## Calculated density of states near the Fermi level and change in volume per atom of oxygen-doped crystals

Here we look at 13 oxygen-doped crystals. For each one, the table gives the density of states near the Fermi level and change in volume per atom, calculated with PBEsol using the unnamed code.

| crystal | crystal structure | defect | DOS within 0.4 eV of the Fermi level (states/eV per atom) | change in volume (%) |
|---|---|---|---|---|
| Mo3P2C | R32 | O-doped, cell of 24 atoms | 0.54 | 0.51 |
| Ti2BrN | P-6m2 | O-doped, −1% biaxial strain in the (0001) plane, cell of 36 atoms | 0.60 | 0.08 |
| Zr2HfN3 | P-3m1 | O-doped, cell of 24 atoms | 0.31 | 0.07 |
| Zr2Hf2CN3 | R3m | O-doped, cell of 32 atoms | 0.27 | 0.05 |
| Nb2AlN3 | C2/m | O-doped, cell of 36 atoms | 0.31 | 0.04 |
| V3GeN | Cmcm | O-doped, cell of 30 atoms | 0.79 | 0.03 |
| ZrHfN | Pmn2_1 | O-doped, cell of 24 atoms | 0.45 | −0.01 |
| ZrFe4P2 | P4_2/mnm | O-doped, cell of 28 atoms | 1.02 | −0.17 |
| Y4TaN5 | I4 | O-doped, cell of 40 atoms | 0.23 | −0.43 |
| Ti3SiC2 | P6_3/mmc | O-doped, cell of 48 atoms | 0.32 | −0.44 |
| Ni3P | I-4 | O-doped, cell of 32 atoms | 0.74 | −0.60 |
| Hf8C5 | R-3m | O-doped, cell of 26 atoms | 0.36 | −0.86 |
| Ir3S8 | R-3 | O-doped, cell of 33 atoms | 0.25 | −1.14 |

In this table, the density of states near the Fermi level and the change in volume per atom are not related in any clear way. On average, the change in volume per atom is −0.02 % for the 7 crystals that contain nitrogen and −0.45 % for the remaining ones.